The table below lists density and volume per atom for 11 crystals that contain nitrogen. These are calculated values, obtained with PET-OMat-S+D3(BJ) using UPET. The mean atomic mass column comes from the chemical formula alone, not from the calculations.

```
crystal      structure  mean atomic mass (u)  density (g/cm³)  volume per atom (Å³)
Sc3AlN4         P2_1/m                  27.2             4.30                 10.51
H4CSN2          Pmc2_1                   9.5             1.50                 10.54
Si3As3N         P6_3/m                  46.1             3.79                 20.20
TiBrN             Pmmn                  47.3             4.35                 18.05
AlB2N3              R3                  15.1             3.40                  7.37
Sc3InN4           R-3m                  38.2             5.47                 11.59
B2PN              C2/m                  16.7             2.37                 11.67
ZrTi2Zn3N6        P31m                  38.9             5.80                 11.14
Ga3InN4            R3m                  47.5             6.29                 12.54
Sc9Al2InN12       C2/m                  30.9             4.73                 10.85
YScAlN3           P3m1                  33.8             5.00                 11.24
```

Of all the entries, Ga3InN4 comes out with the highest density (6.29 g/cm³) and H4CSN2 with the lowest (1.50 g/cm³). Crystals with a higher mean atomic mass tend to have a higher density as well, though this is a tendency rather than a strict rule. The trend does not hold everywhere. Si3As3N has a higher mean atomic mass than Sc9Al2InN12 (46.1 u vs. 30.9 u), and still its density (3.79 g/cm³) is lower than that of Sc9Al2InN12 (4.73 g/cm³). Heavier atoms do not make Si3As3N denser here, because they take up more room than those of Sc9Al2InN12: 20.20 Å³ per atom against 10.85 Å³. Density is mean atomic mass over volume per atom, and in this case the larger volume wins out. Averaged over the 3 entries that contain indium, the density is 5.50 g/cm³, compared with 3.81 g/cm³ for the remaining ones.